### Density, density of states near the Fermi level, lattice parameter a and formation energy in crystals of space group P-3m1 that contain nitrogen

For 6 crystals of space group P-3m1 that contain nitrogen, the density, density of states near the Fermi level, lattice parameter a and formation energy given below were calculated with rev-vdW-DF2 using CP2K 2026.2.

| crystal | density (g/cm³) | DOS within 0.2 eV of the Fermi level (states/eV per atom) | a (Å) | formation energy (eV/atom) |
|---|---|---|---|---|
| TaNbN2 | 11.6 | 0.271 | 2.92 | −1.192 |
| HfTaN2 | 14.2 | 0.419 | 3.00 | −1.361 |
| Zr2HfN3 | 9.4 | 0.303 | 3.22 | −2.067 |
| ZrW2N3 | 12.9 | 0.465 | 3.12 | −0.709 |
| Zr2TiN3 | 6.7 | 0.345 | 3.17 | −1.985 |
| ZrNb2N3 | 7.9 | 0.457 | 3.17 | −1.461 |

Density and formation energy tend to rise together, a higher density mostly going with a higher formation energy. The tendency does not hold for HfTaN2 and TaNbN2: the density of HfTaN2 is higher (14.2 g/cm³ against 11.6 g/cm³), while its formation energy is lower (−1.361 eV/atom against −1.192 eV/atom). The density ranges from 6.7 g/cm³ for Zr2TiN3 to 14.2 g/cm³ for HfTaN2.